For 9 crystals of space group P-3m1 that contain phosphorus, the lattice parameter a and elastic constant C33 were computed with UPET 0.3.1 using PET-OMAD-S. The values are collected in the table below. As for the mean atomic mass, it follows from the formula alone and is not a product of the calculations.

<table>
<tr><th>crystal</th><th>a (Å)</th><th>mean atomic mass (u)</th><th>C33 (GPa)</th></tr>
<tr><td>Mg3P2</td><td>4.14</td><td>27</td><td>96.1</td></tr>
<tr><td>Al3AsP2</td><td>3.58</td><td>36</td><td>140.1</td></tr>
<tr><td>CaZn2P2</td><td>3.98</td><td>47</td><td>113.3</td></tr>
<tr><td>SrZn2P2</td><td>4.04</td><td>56</td><td>121.1</td></tr>
<tr><td>CaCd2P2</td><td>4.25</td><td>65</td><td>89.1</td></tr>
<tr><td>Nb2BiPS4</td><td>3.28</td><td>69</td><td>236.7</td></tr>
<tr><td>TaNb2P3</td><td>3.57</td><td>77</td><td>219.1</td></tr>
<tr><td>BaCd2P2</td><td>4.38</td><td>85</td><td>86.9</td></tr>
<tr><td>In6Sb5P</td><td>4.11</td><td>111</td><td>69.7</td></tr>
</table>

The elastic constant C33 ranges from 69.7 GPa for In6Sb5P to 236.7 GPa for Nb2BiPS4. Where the lattice parameter a is larger, the elastic constant C33 is usually lower.

Counter to this trend, the lattice parameter a of CaCd2P2 (4.25 Å) is larger than that of In6Sb5P (4.11 Å), and yet the elastic constant C33 of CaCd2P2 (89.1 GPa) is higher than that of In6Sb5P (69.7 GPa). Between Al3AsP2 and TaNb2P3, the lattice parameter a hardly differs (3.58 Å compared with 3.57 Å), while the elastic constant C33 differs markedly (140.1 GPa compared with 219.1 GPa).